The table below lists the maximum zone-centre phonon frequency without LO shift, formation energy, Young's modulus and density of 10 crystals that contain silicon, all calculated with SevenNet-0 in SevenNet.

```
crystal     structure  max. phonon at Γ, no LO shift (cm⁻¹)  formation energy (eV/atom)  Young's modulus (GPa)  density (g/cm³)
ZrSi2GeO8        C2/m                                854.31                       -2.44                 319.85            4.997
Ti2WSi2        P4/mbm                                436.12                       -0.74                 164.72            7.427
CdSi2GeO7          C2                                987.87                       -2.16                 160.17            4.737
Zr3HfSi4           Pm                                345.27                       -0.91                 154.89            6.634
TiNbSi3Ge          C2                                308.04                       -0.53                 151.00            5.487
Ta2VRu3Si3       Amm2                                435.08                       -0.65                 120.09           10.116
Y2Si3As4O3    P-42_1m                                731.16                       -1.34                  46.06            4.091
CoNi2RuSi8        R3m                                376.41                       -0.42                  44.00            5.079
Si3SnO8            C2                               1143.46                       -2.46                  43.49            2.768
Co3PtSi8         Cmmm                                389.46                       -0.47                  29.26            6.025
```

On the whole, maximum zone-centre phonon frequency without LO shift and formation energy move in opposite directions here: a higher maximum zone-centre phonon frequency without LO shift usually comes with a lower formation energy. One exception is Ta2VRu3Si3. Its maximum zone-centre phonon frequency without LO shift is higher than that of Zr3HfSi4 (435.08 cm⁻¹ against 345.27 cm⁻¹), yet its formation energy is higher (-0.65 eV/atom against -0.91 eV/atom). The maximum zone-centre phonon frequency without LO shift spans from 308.04 cm⁻¹ for TiNbSi3Ge up to 1143.46 cm⁻¹ for Si3SnO8.